### Calculated minimum direct gap and formation energy of crystals that contain arsenic

Calculations with PBEsol in Quantum ESPRESSO 7.5 give the minimum direct gap and formation energy of the 11 crystals that contain arsenic listed below. Unlike the other columns, the mean atomic mass comes from the chemical formula, not from the calculations. A calculated result does not mean that the crystal can be made. Some of these crystals are so far only on paper.

\begin{tabular}{lrrr}
\hline
crystal & minimum direct gap (eV) & formation energy (eV/atom) & mean atomic mass (u) \\
\hline
AlGaIn2As4 (P-42m) & 0.2 & -0.267 & 78.3 \\
Al5Sb3AsP (R3m) & 0.3 & -0.220 & 60.6 \\
AlGa3SbAs3 (Pmm2) & 0.3 & -0.270 & 72.8 \\
Al4Ga4SbAs7 (Pm) & 0.3 & -0.335 & 64.6 \\
Al2SbAs (F-43m) & 0.4 & -0.242 & 62.7 \\
PdAs2 (C2/c) & 0.5 & -0.268 & 85.4 \\
ZnGa4As4S (R3m) & 0.5 & -0.393 & 67.6 \\
Al7SbAs5P (R3m) & 0.7 & -0.386 & 51.2 \\
Al2In3As2P3 (Imm2) & 0.9 & -0.310 & 64.1 \\
Al3GaAs3P (Pmm2) & 1.3 & -0.429 & 50.8 \\
BaAlAsO3F2 (P-62c) & 2.5 & -2.488 & 40.7 \\
\hline
\end{tabular}

There is a tendency for the formation energy to be lower in crystals whose minimum direct gap is larger. PdAs2 and Al4Ga4SbAs7 go against the tendency. With 0.5 eV against 0.3 eV, the minimum direct gap of PdAs2 is larger, while its formation energy, −0.268 eV/atom, is higher than that of Al4Ga4SbAs7, −0.335 eV/atom. Another exception: Al2In3As2P3 has a larger minimum direct gap than ZnGa4As4S (0.9 eV against 0.5 eV), yet its formation energy is higher, −0.310 eV/atom compared with −0.393 eV/atom. Among the 5 crystals that contain antimony, the mean minimum direct gap is 0.4 eV. The other crystals give a mean of 1.0 eV.